# Films that contain silicon compared by ionisation energy, surface energy relative to the bulk and H2 and electron affinity

The table lists the ionisation energy, surface energy relative to the bulk and H2 and electron affinity of 11 films that contain silicon, calculated with r2SCAN in VASP.

```
crystal	crystal structure	film	ionisation energy (eV)	surface energy against bulk and H2 (J/m²)	electron affinity (eV)
SiGe4(100)	C2/m	11.5 Å, H-capped	4.7	0.469	3.44
SiGe5(010)	Imm2	12.1 Å, H-capped	4.5	0.344	3.41
SiGe2Sn(110)	I-42d	8.4 Å, H-capped	4.7	0.340	3.27
SiSn(11-20)	wurtzite	4.2 Å, H-capped	5.6	0.292	2.62
SiGe3(100)	C2/m	6.5 Å, H-capped	4.8	0.283	3.44
SiGe2(001)	C2/c	16.2 Å, H-capped	4.6	0.223	3.53
SiGe(10-10)	wurtzite	13.5 Å, H-capped	4.4	0.222	3.52
Si4GeSn(010)	Imm2	12.0 Å, H-capped	4.2	0.151	3.56
Si3Sn(11-20)	P3m1	4.0 Å, H-capped	5.7	0.141	2.65
GeSiC2(100)	P-4m2	7.9 Å, H-capped	4.9	-0.200	2.43
Si5C(100)	I-4m2	5.4 Å, H-capped	4.3	-0.277	3.75
```

Of all entries, Si3Sn(11-20) has the highest ionisation energy, at 5.7 eV, and Si4GeSn(010) the lowest ionisation energy, at 4.2 eV. The ionisation energy and the electron affinity tend to move in opposite directions: a higher ionisation energy usually comes with a smaller electron affinity. Si3Sn(11-20) runs against this tendency: its ionisation energy is higher than that of GeSiC2(100) (5.7 eV against 4.9 eV), yet its electron affinity is larger (2.65 eV against 2.43 eV). On average, the ionisation energy is 4.6 eV for the 8 crystals that contain germanium and 5.2 eV for the rest.